Below are the maximum zone-centre phonon frequency without LO shift, longitudinal speed of sound and elastic constant C44 of 14 crystals of three elements. These were computed, not measured. We used MACE-MPA-0 as run in MACE.

| crystal | max. phonon at Γ, no LO shift (cm⁻¹) | longitudinal speed of sound (km/s) | C44 (GPa) |
|---|---|---|---|
| Zr5C2N3 (R-3m) | 543.5 | 8.3 | 180.68 |
| HfTi2N3 (I4/mmm) | 561.1 | 7.3 | 118.01 |
| Mg2Zn5O7 (R3m) | 551.7 | 6.3 | 37.61 |
| Ni2Si3Ge (Pn-3m) | 304.4 | 6.1 | 42.41 |
| NbMoN (P3m1) | 495.4 | 5.8 | 14.91 |
| BeSO4 (I-4) | 1066.3 | 5.6 | 32.95 |
| TiCo4Mo (F-43m) | 311.7 | 5.5 | 69.19 |
| FeCo6Pt7 (P4/mmm) | 238.2 | 4.9 | 133.40 |
| CuSnP2 (I-42d) | 277.0 | 4.5 | 29.52 |
| Ba3GeS4 (Pm-3m) | 188.4 | 4.4 | 17.44 |
| MgMnSe2 (R3m) | 258.6 | 4.2 | 12.40 |
| NaCdSi (P4/nmm) | 203.6 | 3.7 | 15.57 |
| Sn5Te4Se (I4/mmm) | 133.3 | 3.2 | 10.78 |
| Cd5Te4Se (I-4m2) | 170.1 | 3.0 | 17.64 |

Longitudinal speed of sound and elastic constant C44 tended to rise together. A higher longitudinal speed of sound usually came with a higher elastic constant C44. An exception appeared with Mg2Zn5O7. Its longitudinal speed of sound of 6.3 km/s exceeded the 4.9 km/s of FeCo6Pt7. Its elastic constant C44 of 37.61 GPa was nonetheless lower than that of FeCo6Pt7, which was 133.40 GPa. NbMoN was another exception. Its longitudinal speed of sound was higher than that of CuSnP2 (5.8 km/s against 4.5 km/s). Yet its elastic constant C44 was lower than that of CuSnP2 (14.91 GPa against 29.52 GPa). Zr5C2N3 had the highest elastic constant C44 in the table, 180.68 GPa. Sn5Te4Se had the lowest, 10.78 GPa.